**Crystals of space group P-6m2 that contain germanium: lattice parameters a**

Using CP2K 2026.2 and rev-vdW-DF2, the lattice parameters a were calculated for 6 crystals of space group P-6m2 that contain germanium. The results are tabulated below. The mean atomic mass given in the table is derived from the composition alone.

```
crystal   mean atomic mass (u)  a (Å)
TiAlGeN                  40.37  3.082
GeSiC2                   31.18  3.170
SrAlGe                   62.41  4.327
SiGe2C                   46.34  3.716
GeSnTeSe                 99.48  3.987
BaAlGe                   78.98  4.388
```

There is a general tendency for the lattice parameter a to increase along with the mean atomic mass, with some departures from it. A case that does not fit is the comparison of TiAlGeN (mean atomic mass 40.37 u, lattice parameter a 3.082 Å) with GeSiC2 (mean atomic mass 31.18 u, lattice parameter a 3.170 Å), where the higher mean atomic mass is accompanied by a smaller lattice parameter a. The lattice parameter a is largest for BaAlGe and smallest for TiAlGeN, with values of 4.388 Å and 3.082 Å respectively.